**Estimated Vickers hardness, effective hole mass, Poisson's ratio and Debye temperature for crystals that contain gallium**

9 crystals that contain gallium, each with its estimated Vickers hardness, effective hole mass, Poisson's ratio and Debye temperature. The numbers come from my r2SCAN calculations in the unnamed code.

```
crystal	estimated Vickers hardness (GPa)	hole mass (mₑ)	Poisson's ratio	elastic Debye temperature (K)
AlGa2N3 (I-4m2)	17.9	0.52	0.2544	706.8
Al2Ga2SbAs2P (P2)	6.6	0.19	0.2445	364.7
GaAlP2 (P3m1)	8.0	0.34	0.2506	491.2
Ga6P5N (P31m)	9.4	0.29	0.2379	470.5
Al2Ga4As3P3 (P1)	7.7	0.22	0.2399	414.0
GaIn5P6 (P31m)	5.5	0.22	0.2788	320.4
AlGaInP3 (P6_3mc)	6.8	0.33	0.2644	404.8
GaN (wurtzite)	17.3	0.43	0.2568	636.1
AlGaInSb3 (Cm)	4.4	0.10	0.2571	251.3
```

A higher Debye temperature tends to go with a larger effective hole mass, though not in every case. One exception: Al2Ga2SbAs2P has a higher Debye temperature than GaIn5P6, 364.7 K against 320.4 K, but its effective hole mass is smaller, 0.19 mₑ against 0.22 mₑ.

I split the table: 3 crystals contain nitrogen, with a mean effective hole mass of 0.41 mₑ. The rest have a mean of 0.23 mₑ. AlGa2N3 has the largest effective hole mass in the table, 0.52 mₑ. AlGaInSb3 has the smallest, 0.10 mₑ.